We look at the density, bulk modulus and volume per atom of 16 crystals that contain phosphorus. The numbers are calculated, not measured. The method is PBE+D3, and the program is SIESTA 5.4.2. Mean atomic mass needs no calculation of the crystal. The formula fixes it.

```json
[
  {"crystal": "Mg2PI", "structure": "R3m", "density (g/cm³)": 2.85, "bulk modulus (GPa)": 27.3, "volume per atom (Å³)": 30.1, "mean atomic mass (u)": 51.62},
  {"crystal": "Mg2PBr", "structure": "R3m", "density (g/cm³)": 2.42, "bulk modulus (GPa)": 30.1, "volume per atom (Å³)": 27.4, "mean atomic mass (u)": 39.87},
  {"crystal": "Mg2PCl", "structure": "R3m", "density (g/cm³)": 1.89, "bulk modulus (GPa)": 33.1, "volume per atom (Å³)": 25.3, "mean atomic mass (u)": 28.76},
  {"crystal": "Li4PH", "structure": "I4_1/a", "density (g/cm³)": 1.21, "bulk modulus (GPa)": 33.9, "volume per atom (Å³)": 13.6, "mean atomic mass (u)": 9.96},
  {"crystal": "Mg3AsP", "structure": "Pmm2", "density (g/cm³)": 2.59, "bulk modulus (GPa)": 53.5, "volume per atom (Å³)": 22.9, "mean atomic mass (u)": 35.76},
  {"crystal": "In4As3P", "structure": "P-43m", "density (g/cm³)": 5.22, "bulk modulus (GPa)": 55.8, "volume per atom (Å³)": 28.4, "mean atomic mass (u)": 89.38},
  {"crystal": "GaIn4As2P3", "structure": "R3m", "density (g/cm³)": 4.84, "bulk modulus (GPa)": 58.7, "volume per atom (Å³)": 26.5, "mean atomic mass (u)": 77.18},
  {"crystal": "InP", "structure": "zinc blende", "density (g/cm³)": 4.62, "bulk modulus (GPa)": 60.4, "volume per atom (Å³)": 26.2, "mean atomic mass (u)": 72.90},
  {"crystal": "Ga3SbP2", "structure": "I-4m2", "density (g/cm³)": 4.62, "bulk modulus (GPa)": 64.1, "volume per atom (Å³)": 23.5, "mean atomic mass (u)": 65.48},
  {"crystal": "Ga2AsP", "structure": "P-4m2", "density (g/cm³)": 4.59, "bulk modulus (GPa)": 70.4, "volume per atom (Å³)": 22.2, "mean atomic mass (u)": 61.34},
  {"crystal": "Ga4As3P", "structure": "P-43m", "density (g/cm³)": 4.85, "bulk modulus (GPa)": 73.0, "volume per atom (Å³)": 22.9, "mean atomic mass (u)": 66.83},
  {"crystal": "Al3As2P", "structure": "Imm2", "density (g/cm³)": 3.23, "bulk modulus (GPa)": 75.4, "volume per atom (Å³)": 22.5, "mean atomic mass (u)": 43.63},
  {"crystal": "Al2AsP", "structure": "R3m", "density (g/cm³)": 3.00, "bulk modulus (GPa)": 75.8, "volume per atom (Å³)": 22.1, "mean atomic mass (u)": 39.96},
  {"crystal": "In4PN3", "structure": "P-43m", "density (g/cm³)": 5.99, "bulk modulus (GPa)": 96.4, "volume per atom (Å³)": 18.4, "mean atomic mass (u)": 66.53},
  {"crystal": "Al4PN3", "structure": "P-43m", "density (g/cm³)": 2.94, "bulk modulus (GPa)": 149.6, "volume per atom (Å³)": 12.8, "mean atomic mass (u)": 22.62},
  {"crystal": "B2PN", "structure": "Cm", "density (g/cm³)": 2.82, "bulk modulus (GPa)": 186.5, "volume per atom (Å³)": 9.8, "mean atomic mass (u)": 16.65}
]
```

Look at the bulk modulus and the volume per atom side by side. Where the bulk modulus is higher, the volume per atom is mostly smaller. One exception is Ga4As3P against Li4PH. Ga4As3P has the higher bulk modulus (73.0 GPa against 33.9 GPa). Yet its volume per atom is larger: 22.9 Å³ against 13.6 Å³. In Mg2PCl 33.1 GPa, Mg2PBr 30.1 GPa, Mg2PI 27.3 GPa, one element moves down its group. At each step the bulk modulus decreases.